## Mean nearest-neighbour distance, formation energy and density of crystals that contain gold, computed values

The mean nearest-neighbour distance, formation energy and density of the 18 crystals that contain gold in the following table are calculated values, obtained with PBE as implemented in Quantum ESPRESSO. The column of mean atomic masses is taken from the formulas and does not come from the calculations.

| crystal | structure | mean atomic mass (u) | mean nearest-neighbour distance (Å) | formation energy (eV/atom) | density (g/cm³) |
|---|---|---|---|---|---|
| NiAuB | Pmn2_1 | 89 | 2.086 | 0.17 | 12.10 |
| Fe2Au3 | I4/mmm | 141 | 2.744 | 0.10 | 14.81 |
| Rb4AuRhC4 | P-3m1 | 69 | 2.202 | 0.07 | 4.13 |
| Au2Ge2S5 | P-3m1 | 78 | 2.598 | 0.05 | 6.87 |
| CoAuGe2 | Pmn2_1 | 100 | 2.444 | 0.03 | 10.43 |
| AuSbSe2 | P3m1 | 119 | 2.600 | 0.02 | 6.52 |
| Al12Ag3Au | Im-3m | 53 | 2.877 | 0.00 | 5.20 |
| AgAu4 | Immm | 179 | 2.911 | −0.03 | 16.64 |
| Zn2Au | antifluorite | 109 | 2.646 | −0.14 | 9.54 |
| In8AuPd | C222 | 122 | 2.824 | −0.17 | 8.06 |
| CdAu | CsCl type | 155 | 2.935 | −0.17 | 13.20 |
| KNaAu2 | P4/mmm | 114 | 3.156 | −0.25 | 7.08 |
| CsAu | CsCl type | 165 | 3.779 | −0.32 | 6.59 |
| MgAu3 | P6_3/mmc | 154 | 2.897 | −0.40 | 14.39 |
| Al2Au | antifluorite | 84 | 2.624 | −0.43 | 7.49 |
| CsAu2Cl3 | Cmcm | 106 | 2.704 | −0.72 | 5.24 |
| NbAg2AuO4 | P-6m2 | 71 | 2.101 | −0.81 | 7.83 |
| V2FeAuO7 | C2 | 42 | 1.784 | −1.70 | 5.28 |

The mean nearest-neighbour distance ranges from 1.784 Å for V2FeAuO7 up to 3.779 Å for CsAu. The mean atomic mass and the mean nearest-neighbour distance tend to rise together: where the mean atomic mass is higher, the mean nearest-neighbour distance is mostly larger too.

The tendency does not hold for every pair. CoAuGe2 has the higher mean atomic mass (100 u against 53 u for Al12Ag3Au), yet its mean nearest-neighbour distance of 2.444 Å is smaller than that of Al12Ag3Au, at 2.877 Å. The comparison of Fe2Au3 with KNaAu2 yields an exception too, because the mean atomic mass of Fe2Au3 is higher (141 u against 114 u) and yet its mean nearest-neighbour distance is smaller, 2.744 Å as opposed to 3.156 Å for KNaAu2.